## Results for point defects in crystals that contain oxygen: gap between filled and empty levels, maximum shift of a host atom, outward shift of the neighbours and defect formation energy

This table collects calculated gap between filled and empty levels, maximum shift of a host atom, outward shift of the neighbours and defect formation energy for 12 point defects in crystals that contain oxygen, obtained with PBEsol in the unnamed plane-wave code.

| crystal | crystal structure | defect | gap between filled and empty levels (eV) | max. shift of a host atom (Å) | mean outward shift of neighbours (Å) | defect formation energy (eV) |
|---|---|---|---|---|---|---|
| GeSnO4 | Cmmm | Ge-on-Sn antisite, cell of 24 atoms | 0.69 | 0.1 | −0.102 | 0.11 |
| Mg5Zn2O7 | C2/m | O vacancy (next to 5 Mg and 1 Zn), cell of 55 atoms | 2.09 | 0.4 | −0.015 | 5.96 |
| Ba2ZrTiO6 | Pmm2 | Ti vacancy, cell of 39 atoms | 0.00 | 0.3 | 0.195 | 14.89 |
| NbAlO4 | Pbcn | O vacancy (next to 1 Al and 2 Nb), cell of 47 atoms | 0.00 | 0.2 | 0.132 | 6.09 |
| HfGeO4 | P6_3mc | O vacancy (site 2 of 2), cell of 35 atoms | 3.76 | 0.4 | −0.338 | 4.21 |
| ScGaIn2O6 | R3 | Sc vacancy, cell of 39 atoms | 0.00 | 0.3 | 0.170 | 13.32 |
| SnO2 | P3_221 | O vacancy, cell of 26 atoms | 1.99 | 0.4 | −0.254 | 0.12 |
| Cd6SnO8 | Fm-3m | O vacancy (6-fold site), cell of 29 atoms | 0.00 | 0.0 | −0.040 | 2.92 |
| Zn3AlInO6 | R3m | O vacancy (site 4 of 6), cell of 32 atoms | 0.22 | 0.0 | −0.004 | 6.05 |
| Sc2AlGaO6 | Cm | O vacancy (next to 2 Al and 1 Sc), cell of 29 atoms | 0.96 | 0.4 | 0.141 | 5.74 |
| Ti2ZnCdO6 | R3 | Zn vacancy, cell of 39 atoms | 0.00 | 0.2 | 0.146 | 5.66 |
| Al2H2SO3 | – | Al vacancy (4-fold site), sheet, cell of 31 atoms | 0.16 | 0.5 | 0.134 | 6.45 |

Most crystals with a larger gap between filled and empty levels show a smaller outward shift of the neighbours, although the pattern is not strict. The tendency does not hold for the O vacancy in Sc2AlGaO6 and the O vacancy in Cd6SnO8. With 0.96 eV against 0.00 eV, the O vacancy in Sc2AlGaO6 leads in gap between filled and empty levels, while its outward shift of the neighbours of 0.141 Å is larger than the −0.040 Å of the O vacancy in Cd6SnO8.

All defects are neutral. Their energies are given for atoms exchanged with the pure elements.